Here we collect calculated formation energy and mean nearest-neighbour distance for 12 crystals of space group I4/mmm. The calculations used r2SCAN and were run in VASP 6.6.1. Unlike the other columns, the mean atomic mass follows from the chemical formula and needs no calculation.

```
crystal      formation energy (eV/atom)  mean atomic mass (u)  mean nearest-neighbour distance (Å)
Cs5Cd2As3                        -0.286                   111                               3.3783
Pb4CI4                           -0.018                   150                               3.0082
Al2Pb                             0.285                    87                               2.9257
ZnPb2Te3                         -0.352                   144                               2.8846
BaRh2Sb2                         -0.778                   117                               2.7969
K2MgCl4                          -2.208                    35                               2.6513
Ta2Cu3                            0.131                   111                               2.6437
Al3W2                             0.066                    90                               2.6407
Ni4Ru5                            0.145                    82                               2.5831
Mg3Pb2As2O2                      -1.124                    74                               2.4548
Sc2TeO2                          -3.029                    50                               2.3388
CuF                              -1.038                    41                               2.1520
```

- Cs5Cd2As3 has the largest mean nearest-neighbour distance in the table (3.3783 Å), and CuF the smallest (2.1520 Å).
- Crystals with a higher mean atomic mass mostly have a larger mean nearest-neighbour distance as well, though this is a tendency and not a strict rule.
- Compare Ni4Ru5 with K2MgCl4. Although Ni4Ru5 has the higher mean atomic mass (82 u versus 35 u), its mean nearest-neighbour distance of 2.5831 Å is smaller than the 2.6513 Å of K2MgCl4.